Transverse speed of sound, mean nearest-neighbour distance, bulk modulus and longitudinal speed of sound in a set of crystals of space group P312

The table below lists the transverse speed of sound, mean nearest-neighbour distance, bulk modulus and longitudinal speed of sound of 12 crystals of space group P312, all calculated with SevenNet-l3i5 in SevenNet 0.13.0.

| crystal | transverse speed of sound (km/s) | mean nearest-neighbour distance (Å) | bulk modulus (GPa) | longitudinal speed of sound (km/s) |
|---|---|---|---|---|
| Zr3Hf3O2 | 2.19 | 2.2553 | 141.68 | 4.57 |
| BaNaVF6 | 2.21 | 2.0973 | 44.82 | 4.41 |
| SrBiSbO6 | 2.48 | 2.1024 | 77.53 | 4.61 |
| Pb2Sb3AsO12 | 2.55 | 2.0332 | 94.88 | 4.82 |
| LaTiBiO6 | 2.63 | 2.0628 | 117.09 | 5.32 |
| PbSbAsO6 | 2.63 | 1.9782 | 99.23 | 4.96 |
| TaAl10W | 2.64 | 2.7694 | 125.89 | 5.64 |
| SrMnWO6 | 2.66 | 2.0018 | 91.25 | 5.07 |
| Pb2SbAs3O12 | 2.73 | 1.9663 | 102.52 | 5.10 |
| GaBiTeO6 | 2.85 | 2.0121 | 126.83 | 5.38 |
| SrMnTeO6 | 2.93 | 2.0030 | 88.11 | 5.45 |
| LaTiAsO6 | 3.22 | 1.9428 | 135.74 | 6.36 |

On the whole, crystals with a higher transverse speed of sound have a smaller mean nearest-neighbour distance, though there are exceptions. One exception is TaAl10W compared with BaNaVF6. Although the transverse speed of sound of TaAl10W is higher, at 2.64 km/s against 2.21 km/s, its mean nearest-neighbour distance of 2.7694 Å is larger than the 2.0973 Å of BaNaVF6. A close match in transverse speed of sound does not guarantee one in mean nearest-neighbour distance. PbSbAsO6 and TaAl10W, at 2.63 km/s and 2.64 km/s, have mean nearest-neighbour distances of 1.9782 Å and 2.7694 Å.